Lattice parameter b and lattice parameter a of crystals of space group Fmmm that contain molybdenum: calculated values

We calculated the lattice parameter b and lattice parameter a of 11 crystals of space group Fmmm that contain molybdenum with EAM, running LAMMPS, and the values are set out in the table below.

```
crystal   b (Å)  a (Å)
TaMo2    4.5089  3.193
TaMo4    4.4897  3.174
W6Mo     4.4748  3.164
W2Mo     4.4734  3.164
W4Mo3    4.4729  3.164
WMo2     4.4668  3.159
W2Mo3    4.4668  3.158
TiMo2    4.5326  3.156
TiMo6    4.4859  3.153
Ag2Mo5   4.5160  3.140
FeMo2    4.3518  3.115
```

The lattice parameter a and the lattice parameter b did not show any clear connection here. The lattice parameter b ranged from 4.3518 Å for FeMo2 to 4.5326 Å for TiMo2.